Band gap and maximum atomic spin moment in a set of crystals of three elements

For this part of the report we calculated the band gap and maximum atomic spin moment of 12 crystals of three elements using HSE06 in VASP, and the results are collected in the table. All crystal structures come from an earlier relaxation with PBEsol.

| crystal | band gap (eV) | max. spin moment of an atom (μB) |
|---|---|---|
| RbFeF4 (P4/mmm) | 4.8 | 4.32 |
| MgMn3Se4 (P-4m2) | 3.3 | 4.38 |
| Cr2CdS4 (spinel) | 1.8 | 3.11 |
| Gd2TeO2 (I4/mmm) | 1.8 | 6.85 |
| ZrCrN2 (P4/mmm) | 0.0 | 3.06 |
| Ta2CrN3 (P-6) | 0.0 | 2.17 |
| V4FeS8 (F-43m) | 0.0 | 3.79 |
| BaRuO3 (cubic perovskite) | 0.0 | 1.34 |
| SrMnBi2 (P4/nmm) | 0.0 | 4.30 |
| VZn4N4 (P-43m) | 0.0 | 1.17 |
| Cu2SeO (P-6m2) | 0.0 | 0.32 |
| NiHgF3 (cubic perovskite) | 0.0 | 1.82 |

Most of the time, the crystals whose maximum atomic spin moment is larger are also the ones whose band gap is larger. One case that goes against this is Gd2TeO2 compared with RbFeF4. With a maximum atomic spin moment of 6.85 μB against 4.32 μB, Gd2TeO2 has the larger maximum atomic spin moment, but its band gap of 1.8 eV is smaller than the 4.8 eV of RbFeF4.

Although RbFeF4 and SrMnBi2 are very close in maximum atomic spin moment, at 4.32 μB and 4.30 μB, their band gaps of 4.8 eV and 0.0 eV are far apart. Looking at the maximum atomic spin moment, the two ends are Gd2TeO2 (6.85 μB) and Cu2SeO (0.32 μB).